### The band gap and ionisation energy of films with (100) faces

What follows is a table of 8 films with (100) faces with their band gap and ionisation energy, each value calculated with PBE+D3 in SIESTA 5.4.2. I should add that the structures used here had already been relaxed with PBE.

```
crystal,crystal structure,film,band gap (eV),ionisation energy (eV)
CaLaAlO4(100),I4mm,5.6 Å,2.38,3.8
AlGa4P5(100),I-4,8.7 Å,1.22,4.5
AlIn4P5(100),Imm2,8.3 Å,1.47,5.3
GaIn2P3(100),I-4m2,4.1 Å,1.61,5.3
ZnCd2Te3(100),I-4m2,4.6 Å,2.20,5.4
Al2GaP3(100),I-4m2,5.8 Å,0.45,5.4
Zn4CdSe4S(100),Imm2,8.2 Å,2.05,5.9
Ga2O3(100),C2/m,12.1 Å,1.93,7.0
```

Of all the crystals in the table, Ga2O3(100) has the highest ionisation energy, at 7.0 eV, while CaLaAlO4(100) has the lowest, at 3.8 eV. Sorting the table by band gap does not bring the ionisation energy into any recognisable order. If you separate out the 4 crystals that contain aluminium, their mean ionisation energy is 4.8 eV, against 5.9 eV for the remaining ones.